For 10 crystals that contain praseodymium, the table gives the volume per atom and formation energy. These values come from calculations with PBE, carried out in VASP 6.6.1. The mean atomic mass in the table is taken from the formula rather than from the calculations.

```
crystal         structure  volume per atom (Å³)  formation energy (eV/atom)  mean atomic mass (u)
PrCr3B3          P6_3/mmc                  13.4                        0.19                 47.05
PrCr2Sb          I4_1/amd                  22.7                        0.21                 91.67
Pr2Mn3Cu9As7           Pm                  16.3                       −0.32                 73.48
Pr2Cr15Pb2C3         R-3m                  13.7                        0.21                 68.74
Pr3Er5Ni2Sn2        F-43m                  26.7                       −0.39                134.49
LaPr2Mn5Ge           Imma                  21.4                        0.18                 85.34
Pr2InNi2           P4/mbm                  22.1                       −0.42                102.81
PrCrC4               Cmmm                  12.1                        0.33                 40.16
Pr4Er5Cr10Ge10       Immm                  19.6                       −0.35                 91.25
PrMn4In8           I4/mmm                  21.2                        0.01                 98.40
```

Of all the crystals listed, PrCrC4 has the highest formation energy (0.33 eV/atom) and Pr2InNi2 the lowest (−0.42 eV/atom). The formation energy and the mean atomic mass tend to run against each other. Where the formation energy is higher, the mean atomic mass is mostly lower. PrCr2Sb does not fit this tendency: its formation energy is higher than that of Pr2Mn3Cu9As7 (0.21 eV/atom against −0.32 eV/atom), yet its mean atomic mass is higher (91.67 u against 73.48 u). The 5 crystals that contain chromium have a mean formation energy of 0.12 eV/atom, the others one of −0.19 eV/atom.